The maximum zone-centre phonon frequency without LO shift, minimum optical phonon frequency and formation energy of 14 crystals that contain thallium follow. They were calculated with the unnamed plane-wave code, using PBEsol.

| crystal | structure | max. phonon at Γ, no LO shift (cm⁻¹) | min. optical phonon at Γ (cm⁻¹) | formation energy (eV/atom) |
|---|---|---|---|---|
| TaTlO3 | Pbcm | 928.7 | -104.83 | -2.084 |
| Tl2PbO3 | Cmcm | 527.6 | -67.55 | -0.660 |
| Ba3Tl2O6 | I4/mmm | 515.3 | -49.03 | -1.815 |
| InTlSbN | P3m1 | 492.0 | 27.46 | 0.243 |
| AlTlCu2SeS3 | P1 | 406.1 | 60.85 | -0.498 |
| GaTlCu2S4 | I-42m | 352.8 | 60.03 | -0.435 |
| In2TlP3 | P3m1 | 321.0 | 37.62 | -0.065 |
| ZnTlAsSe | R3m | 219.5 | 36.36 | -0.182 |
| TlCuSe2 | I-42d | 203.5 | 44.43 | -0.204 |
| YTlTe2 | I4/mcm | 184.4 | 28.22 | -0.822 |
| TlIr2Sn2 | P-3m1 | 184.4 | 64.62 | 0.003 |
| LuTlTe2 | I4/mcm | 157.8 | 27.97 | -0.746 |
| TlIr2Pb2 | P-3m1 | 148.2 | 66.45 | 0.335 |
| NaTlPb2I6 | P4/mmm | 124.2 | -77.03 | -0.728 |

TlIr2Pb2 has the highest formation energy in the table, 0.335 eV/atom. TaTlO3 has the lowest formation energy, -2.084 eV/atom. In most cases a higher minimum optical phonon frequency goes with a higher formation energy. This is a tendency, not a law.

Compare AlTlCu2SeS3 and InTlSbN. The minimum optical phonon frequency of AlTlCu2SeS3 is higher: 60.85 cm⁻¹ against 27.46 cm⁻¹. But its formation energy is lower: -0.498 eV/atom against 0.243 eV/atom. InTlSbN and LuTlTe2 have nearly the same minimum optical phonon frequency: 27.46 cm⁻¹ and 27.97 cm⁻¹. Their formation energy differs clearly: 0.243 eV/atom and -0.746 eV/atom. Crystals that contain oxygen: 3 entries, mean formation energy -1.520 eV/atom. All others: mean formation energy -0.282 eV/atom.

The table marks imaginary frequencies with a negative sign. One such frequency is enough: the structure is not stable in this form. These calculations do not show whether all of these crystals can be made. Some exist only on paper.